Crystals of space group P4/mmm and their Poisson's ratio, mean nearest-neighbour distance and shear modulus

We use VASP 6.6.1 with PBE to calculate the Poisson's ratio, mean nearest-neighbour distance and shear modulus of 8 crystals of space group P4/mmm. The table shows the results.

| crystal | Poisson's ratio | mean nearest-neighbour distance (Å) | shear modulus (GPa) |
|---|---|---|---|
| ZrRuSi2 | 0.42 | 2.767 | 28.97 |
| NiAu | 0.41 | 2.663 | 29.54 |
| TaCu2Ru | 0.36 | 2.616 | 64.20 |
| Ta3Al5 | 0.30 | 2.810 | 66.33 |
| TiAlCo2 | 0.28 | 2.530 | 90.57 |
| TaMoC2 | 0.26 | 2.213 | 187.69 |
| Ba2SeS | 0.25 | 3.273 | 22.76 |
| LaYAl2O6 | 0.23 | 2.026 | 131.17 |

Of all the crystals here, Ba2SeS shows the largest mean nearest-neighbour distance, at 3.273 Å, while LaYAl2O6 shows the smallest mean nearest-neighbour distance, at 2.026 Å. The mean nearest-neighbour distance and the shear modulus mostly move in opposite directions: a larger mean nearest-neighbour distance usually comes with a lower shear modulus. Ta3Al5 does not follow this trend. Its mean nearest-neighbour distance is larger than that of NiAu (2.810 Å against 2.663 Å), but its shear modulus is higher (66.33 GPa against 29.54 GPa).